This table contains calculated band gaps for 12 crystals of space group I-4. Method: PBEsol+D3(BJ). Code: GPAW. Before the calculations reported here, each structure was relaxed using r2SCAN. Mean atomic mass: computed from the formula, independent of the calculations.

```
crystal,mean atomic mass (u),band gap (eV)
GaCuHg2Te4,131,0.00
MgHg4S5,99,0.22
AlInCu2Te4,97,0.46
InAgAuBSe4,93,0.00
ZnCdSn2As4,89,0.00
Al4GaSb5,79,1.04
Cu2ZnSnSe4,78,0.00
AgPbBO4,56,0.00
Al4GaAs5,55,1.34
ZnAlGaS4,41,2.81
Al4GaP5,33,1.47
Al4GaN5,25,3.25
```

The band gap decreases steadily down the group: Al4GaN5 3.25 eV, Al4GaP5 1.47 eV, Al4GaAs5 1.34 eV, Al4GaSb5 1.04 eV. A higher mean atomic mass mostly goes with a smaller band gap in these crystals. The trend does not hold for AlInCu2Te4 relative to Cu2ZnSnSe4: mean atomic mass 97 u against 78 u, band gap 0.46 eV against 0.00 eV. The crystal with the higher mean atomic mass thus has the larger band gap. MgHg4S5 and ZnCdSn2As4 also depart from the tendency. MgHg4S5 has the higher mean atomic mass (99 u against 89 u), but its band gap, 0.22 eV, is larger than that of ZnCdSn2As4, 0.00 eV. AgPbBO4 and Al4GaAs5 have almost the same mean atomic mass (56 u and 55 u) but clearly different band gap (0.00 eV and 1.34 eV). Crystals that contain aluminium (6 in the table) average 1.73 eV in band gap, against 0.04 eV for the others. Calculations of this kind do not show whether all of these crystals can be made. Some of them exist only on paper.